### Poisson's ratio, Young's modulus, transverse speed of sound and volume per atom of crystals that contain cobalt, calculated values

For this sheet I ran PET-OMat-S calculations in UPET 0.3.1 on 16 crystals that contain cobalt. The table gives the resulting Poisson's ratio, Young's modulus, transverse speed of sound and volume per atom.

```
crystal             Poisson's ratio  Young's modulus (GPa)  transverse speed of sound (km/s)  volume per atom (Å³)
Co2RuSi6 (Immm)              0.3929                 109.70                               2.8                 13.77
Co2NiPt (Pmmm)               0.2767                 241.47                               2.7                 12.21
Mn2FeCo (Pmm2)               0.2073                 316.11                               3.8                 10.40
CdCoF4 (Cmmm)                0.3585                  73.35                               2.4                 14.02
HfCoNiSi2 (I-4m2)            0.3021                 211.63                               3.1                 13.44
MgTi2CoO6 (R3)               0.3061                 190.81                               4.1                 10.56
CoCu (Cm)                    0.3220                 177.51                               2.7                 11.35
CoNiPt (P3m1)                0.2978                 252.47                               2.7                 12.76
MnCo2 (Fmmm)                 0.3113                 139.03                               2.5                 11.27
Mn3CrCo4Ge4 (C2/m)           0.3193                 160.53                               2.7                 12.31
CoAgAs4 (P2_1/c)             0.3029                 111.25                               2.4                 17.99
Co3Ni4Pt (P2/m)              0.2823                 243.40                               2.9                 11.49
Co3O4 (Fd-3m)                0.3245                 202.18                               3.6                  9.63
VCo2WSi2 (Pmc2_1)            0.2719                 317.36                               3.7                 12.34
CoRuSi2 (P4/mmm)             0.3186                 242.44                               3.5                 11.76
Co2Cu2Ag (R3m)               0.3392                 136.99                               2.4                 12.75
```

In this table Co2RuSi6 has the highest Poisson's ratio, 0.3929, and Mn2FeCo the lowest, 0.2073. In most cases, the crystal with the higher Young's modulus has the lower Poisson's ratio. The tendency does not hold for Co3O4 and CoAgAs4: although the Young's modulus of Co3O4 (202.18 GPa) is higher than that of CoAgAs4 (111.25 GPa), the Poisson's ratio of Co3O4 (0.3245) is higher than that of CoAgAs4 (0.3029). Although Co2RuSi6 and CoAgAs4 have nearly equal Young's moduli, 109.70 GPa and 111.25 GPa, their Poisson's ratios of 0.3929 and 0.3029 are clearly different.